Table of crystals of space group Pm that contain nitrogen with maximum zone-centre phonon frequency without LO shift, longitudinal speed of sound and bulk modulus

The following table holds maximum zone-centre phonon frequency without LO shift, longitudinal speed of sound and bulk modulus of 16 crystals of space group Pm that contain nitrogen, as computed with MACE-MPA-0 in MACE.

| crystal | max. phonon at Γ, no LO shift (cm⁻¹) | longitudinal speed of sound (km/s) | bulk modulus (GPa) |
|---|---|---|---|
| TiAl3N4 | 629.7 | 8.93 | 166 |
| ZrNb3C2N2 | 527.9 | 7.37 | 291 |
| TiNbWN3 | 528.3 | 7.37 | 347 |
| YAl2GaN4 | 702.2 | 7.15 | 150 |
| Ti2Mo2CN | 560.2 | 6.89 | 222 |
| TiTaWN3 | 503.1 | 6.44 | 336 |
| Zr3Si3N8 | 757.5 | 6.40 | 126 |
| Al6As4PN | 591.2 | 6.13 | 84 |
| Ta2NbCN2 | 566.0 | 5.71 | 271 |
| GeSn2N4 | 766.4 | 5.65 | 130 |
| TiRuWN3 | 508.1 | 5.55 | 214 |
| Ga6As4PN | 457.2 | 4.78 | 70 |
| Hf3Ge3N8 | 745.6 | 4.39 | 87 |
| Hf5GeN8 | 698.3 | 4.29 | 97 |
| Hf2GeN4 | 699.6 | 4.29 | 92 |
| In6As4PN | 448.4 | 4.11 | 61 |

Among these crystals, TiAl3N4 shows the highest longitudinal speed of sound (8.93 km/s), while In6As4PN shows the lowest (4.11 km/s). The longitudinal speed of sound and the bulk modulus tend to rise together here: a higher longitudinal speed of sound usually comes with a higher bulk modulus. Not every pair follows the pattern. For TiAl3N4 and TiTaWN3, the longitudinal speeds of sound are 8.93 km/s and 6.44 km/s, so TiAl3N4 has the higher longitudinal speed of sound, yet the bulk moduli are 166 GPa and 336 GPa, and the bulk modulus of TiAl3N4 is the lower one. Averaged over the 3 crystals that contain hafnium, the longitudinal speed of sound is 4.32 km/s, against 6.34 km/s for the rest. Ta2NbCN2 and GeSn2N4 have nearly the same longitudinal speed of sound (5.71 km/s and 5.65 km/s), but their bulk modulus differs clearly: 271 GPa against 130 GPa.